For 14 crystals that contain nitrogen, I give the effective electron mass, effective hole mass and minimum direct gap below. These are calculated values, obtained with r2SCAN as implemented in VASP 6.6.1. The geometries come from an earlier relaxation with PBEsol. I took the mean atomic mass from the formula, not from the calculations.

\begin{tabular}{lrrrrr}
\hline
crystal & structure & electron mass (mₑ) & hole mass (mₑ) & minimum direct gap (eV) & mean atomic mass (u) \\
\hline
In3BN4 & P3m1 & 0.076 & 0.2 & 0.44 & 51.4 \\
AlGaIn4N6 & Cm & 0.100 & 0.3 & 0.76 & 53.3 \\
Y3Sn6N11 & P4bm & 0.225 & 1.4 & 1.31 & 56.7 \\
Y3Te3N & P-62m & 0.265 & 1.8 & 0.74 & 94.8 \\
Sc4AlN5 & R-3m & 0.287 & 0.4 & 1.71 & 27.7 \\
Sc5InN6 & P2/m & 0.308 & 0.5 & 0.90 & 35.3 \\
Y4Sc2GaInN8 & Cm & 0.342 & 0.6 & 1.32 & 46.4 \\
Y3Sc2InN6 & Cm & 0.349 & 0.7 & 1.34 & 46.3 \\
YAlInN3 & P2\_1 & 0.387 & 1.9 & 2.68 & 45.5 \\
Y2ScInN4 & R3m & 0.400 & 0.4 & 1.90 & 49.2 \\
YSc3InN5 & R3m & 0.401 & 0.4 & 1.69 & 40.9 \\
Al5InN6 & P3m1 & 0.418 & 0.8 & 1.87 & 27.8 \\
Ga2BiN3 & Cm & 0.517 & 1.4 & 0.97 & 65.1 \\
YScN2 & P3m1 & 0.670 & 0.5 & 2.26 & 40.5 \\
\hline
\end{tabular}

Where the minimum direct gap is larger, the effective electron mass is usually larger too. I note an exception in Sc4AlN5 and Ga2BiN3. The minimum direct gap is 1.71 eV for Sc4AlN5 and 0.97 eV for Ga2BiN3, and the effective electron mass is 0.287 mₑ and 0.517 mₑ, so the effective electron mass of Sc4AlN5 is smaller. Of all entries, YAlInN3 shows the largest minimum direct gap, 2.68 eV. At the other end is In3BN4, with 0.44 eV.